# Calculated elastic constant C44, bulk modulus, c-axis Drude plasma energy and basal-plane product of resistivity and mean free path for crystals of space group P-4m2

Listed below are 6 crystals of space group P-4m2 with their elastic constant C44, bulk modulus, c-axis Drude plasma energy and basal-plane product of resistivity and mean free path, all calculated in the unnamed plane-wave code with PBEsol.

| crystal | C44 (GPa) | bulk modulus (GPa) | c-axis Drude plasma energy (eV) | basal-plane product of resistivity and mean free path (×10⁻¹⁶ Ω m²) |
|---|---|---|---|---|
| VWC2 | 51 | 242.63 | 4.832 | 8.996 |
| WSiC2 | 71 | 221.98 | 5.288 | 7.018 |
| WGeC2 | 76 | 186.48 | 5.183 | 7.604 |
| In2Ni2SnSb | 33 | 92.68 | 4.115 | 13.567 |
| In2Cu2SnSb | 11 | 72.20 | 6.731 | 12.905 |
| In2Ag2SnSb | 2 | 63.86 | 6.490 | 12.440 |

Crystals with a higher elastic constant C44 tend to have a higher bulk modulus, though not in every case. One exception is WGeC2. It has a higher elastic constant C44 than VWC2, 76 GPa against 51 GPa, but a lower bulk modulus, 186.48 GPa against 242.63 GPa.

The bulk modulus ranges from 63.86 GPa for In2Ag2SnSb to 242.63 GPa for VWC2. The 3 crystals that contain indium have a mean bulk modulus of 76.25 GPa. The others average 217.03 GPa.